The Young's modulus and lattice parameter c of crystals of space group Pmn2_1 that contain nitrogen

Below, 11 crystals of space group Pmn2_1 that contain nitrogen are compared by their Young's modulus and lattice parameter c, each calculated with PET-OMat-S as implemented in UPET.

| crystal | Young's modulus (GPa) | c (Å) |
|---|---|---|
| AlGaPN | 152.1 | 5.727 |
| Al2PN | 155.8 | 5.557 |
| ScGaN2 | 156.1 | 5.196 |
| Zn3TeN4 | 180.1 | 5.438 |
| FeCoN | 265.5 | 4.540 |
| GaBPN | 279.0 | 5.319 |
| GaAlN2 | 290.3 | 5.129 |
| Hf3MoN4 | 420.1 | 5.212 |
| VMo2N3 | 467.2 | 4.898 |
| TaVCN | 477.9 | 5.014 |
| Ta2VN3 | 540.5 | 5.012 |

Looking down the table, the crystals with a larger lattice parameter c mostly show a lower Young's modulus. Still, there are departures from the trend, such as Hf3MoN4 and FeCoN. Here Hf3MoN4 has the larger lattice parameter c, at 5.212 Å against 4.540 Å, while its Young's modulus is higher, at 420.1 GPa against 265.5 GPa. We see a further exception when comparing GaBPN with ScGaN2. The lattice parameter c is larger for GaBPN than for ScGaN2 (5.319 Å and 5.196 Å), whereas the Young's modulus of GaBPN, 279.0 GPa, is higher than the 156.1 GPa of ScGaN2.